I calculated the density of states near the Fermi level and substitution energy for 9 germanium-doped crystals that contain silicon with PBEsol, using GPAW, and list the results below.

| crystal | crystal structure | defect | DOS within 0.4 eV of the Fermi level (states/eV per atom) | substitution energy (eV) |
|---|---|---|---|---|
| RuSi | CsCl type | Ge-doped, cell of 32 atoms | 0.2 | 0.844 |
| WSi2 | I4/mmm | Ge-doped, cell of 27 atoms | 0.1 | 0.718 |
| Pd2Si | P-62m | Ge-doped, cell of 27 atoms | 0.2 | 0.691 |
| Mo3Si | Pm-3n | Ge-doped, cell of 32 atoms | 0.5 | 0.640 |
| TaNbWSi6 | P2 | Ge-doped, cell of 36 atoms | 0.3 | 0.527 |
| TaSiAs | P4/nmm | Ge-doped, cell of 24 atoms | 0.2 | 0.527 |
| CoNiSi | half-Heusler | Ge-doped, cell of 24 atoms | 1.3 | 0.419 |
| ZrHfSi2 | P2_1/m | Ge-doped, cell of 32 atoms | 0.3 | 0.323 |
| Zr2Si | I4/mcm | Ge-doped, cell of 24 atoms | 0.6 | 0.125 |

Crystals with a higher substitution energy mostly have a lower density of states near the Fermi level. Ge-doped Mo3Si and Ge-doped TaNbWSi6 go against this: Ge-doped Mo3Si has the higher substitution energy of the two (0.640 eV against 0.527 eV), yet its density of states near the Fermi level is higher (0.5 states/eV per atom against 0.3 states/eV per atom). The substitution energy ranges from 0.125 eV for Ge-doped Zr2Si to 0.844 eV for Ge-doped RuSi. The defect energies are for neutral defects, with atoms exchanged with the pure elements.